# A computational survey of density and volume per atom in crystals of space group P6_3/mcm

Using VASP 6.6.1 at the PBE level, we have calculated the density and volume per atom of 12 crystals of space group P6_3/mcm. The results are collected in the table below. The mean atomic mass is not a calculated quantity but follows directly from the chemical formula.

\begin{tabular}{lrrr}
\hline
crystal & mean atomic mass (u) & density (g/cm³) & volume per atom (Å³) \\
\hline
Li3Si & 12.23 & 1.4 & 14.9 \\
CoH3 & 15.49 & 2.1 & 12.5 \\
ZnS3 & 40.39 & 3.9 & 17.3 \\
Ge3N & 57.97 & 5.9 & 16.4 \\
CdSn2O3 & 66.30 & 6.9 & 15.9 \\
TaP3 & 68.47 & 6.8 & 16.8 \\
Ge & 72.63 & 6.0 & 20.2 \\
Mg3Cd2Te3 & 85.07 & 4.4 & 32.3 \\
PrRh3H & 90.13 & 8.0 & 18.8 \\
Ba & 137.33 & 3.7 & 61.4 \\
CsLa3 & 137.41 & 5.5 & 41.1 \\
TiTl2Te3 & 139.90 & 7.1 & 32.6 \\
\hline
\end{tabular}

In broad terms, the mean atomic mass tends to be higher where the volume per atom is larger. Comparing ZnS3 with CdSn2O3 illustrates a departure from the trend. With a volume per atom of 17.3 Å³ against 15.9 Å³, ZnS3 might be expected to follow the pattern, yet its mean atomic mass of 40.39 u is lower than the 66.30 u found for CdSn2O3. Ba shows the largest volume per atom of the set (61.4 Å³). At the other end lies CoH3, with 12.5 Å³. For Mg3Cd2Te3 and TiTl2Te3, the volume per atom differs only slightly (32.3 Å³ versus 32.6 Å³), while the mean atomic mass differs clearly (85.07 u versus 139.90 u).

PBE is known to overestimate volumes slightly, which results in densities marginally below experimental values.